### Results for films that contain nickel: work function, mean nearest-neighbour distance, surface energy and density of states near the Fermi level

For 12 films that contain nickel we compute the work function, mean nearest-neighbour distance, surface energy and density of states near the Fermi level with r2SCAN in the unnamed code. The table gives the values.

```
crystal         crystal structure    film  work function (eV)  mean nearest-neighbour distance (Å)  surface energy (J/m²)  DOS within 0.2 eV of the Fermi level (states/eV per atom)
Ni3Si(311)             Cu3Au type   5.2 Å               4.661                                 2.31                  2.504                                                      0.833
TiNiGe2(100)               Pmn2_1   5.8 Å               4.555                                 2.48                  1.236                                                      0.742
ZrNi2Si2(100)              I4/mmm   5.6 Å               4.566                                 2.33                  2.399                                                      0.728
YNi2Si2(100)               I4/mmm   3.9 Å               4.286                                 2.34                  1.881                                                      0.690
Ni3Sn2(001)                  Pnma  16.4 Å               4.708                                 2.51                  1.292                                                      0.621
Al2CoNi(110)               P4/mmm   7.9 Å               4.878                                 2.42                  2.028                                                      0.591
LuNi2B2C(100)              I4/mmm   6.9 Å               4.275                                 1.81                  2.519                                                      0.462
Al3NiRu(100)                 I4mm   6.1 Å               3.970                                 2.43                  2.450                                                      0.459
CoNiSi4(10-10)               R-3m   5.4 Å               4.875                                 2.27                  1.959                                                      0.403
CoNiSi2(010)               Pmc2_1  17.2 Å               4.166                                 2.24                  3.254                                                      0.357
NiPdSi2(010)               Pmn2_1  21.5 Å               4.863                                 2.34                  1.800                                                      0.331
NiPdGe(001)                P4/nmm  12.4 Å               4.395                                 2.42                  1.180                                                      0.198
```

Among the crystals, Ni3Sn2(001) reaches the largest mean nearest-neighbour distance with 2.51 Å, while LuNi2B2C(100) shows the smallest mean nearest-neighbour distance with 1.81 Å. In most cases a larger mean nearest-neighbour distance comes with a lower surface energy.

A comparison of Al3NiRu(100) and YNi2Si2(100) runs against this tendency. Al3NiRu(100) has the larger mean nearest-neighbour distance of the two (2.43 Å against 2.34 Å), while its surface energy (2.450 J/m²) is higher than that of YNi2Si2(100) (1.881 J/m²). Close values of the mean nearest-neighbour distance (2.43 Å for Al3NiRu(100), 2.42 Å for NiPdGe(001)) do not bring close values of the surface energy, which are 2.450 J/m² and 1.180 J/m².